Ionisation energy and band gap for a set of sheets that contain antimony

The ionisation energy and band gap of 8 sheets that contain antimony were calculated with GPAW 26.7.0 at the PBE+D3(BJ) level and are collected in the table.

```
crystal                       form  ionisation energy (eV)  band gap (eV)
BiSb3Te6                  3 layers                     4.6            0.3
Sb2Te3        parallel, Te over Sb                     4.7            0.5
BiSb5Te6Se3               2 layers                     4.8            0.4
Sb2Se3                    4 layers                     5.0            0.8
Bi2Sb4Te6Se3          single layer                     5.1            0.8
Sb4Se5S                   2 layers                     5.1            0.9
AgSbBr4               single layer                     6.0            1.4
SbBr3                     2 layers                     6.6            2.4
```

The ionisation energy ranges from 4.6 eV for BiSb3Te6 to 6.6 eV for SbBr3. Crystals with a larger band gap tend to have a higher ionisation energy as well. Compare Sb2Te3 and BiSb5Te6Se3: 0.5 eV against 0.4 eV for the band gap, but 4.7 eV against 4.8 eV for the ionisation energy, so the ionisation energy of Sb2Te3 is lower despite its larger band gap. Averaged over the 4 crystals that contain tellurium, the ionisation energy is 4.8 eV. For the others it is 5.7 eV.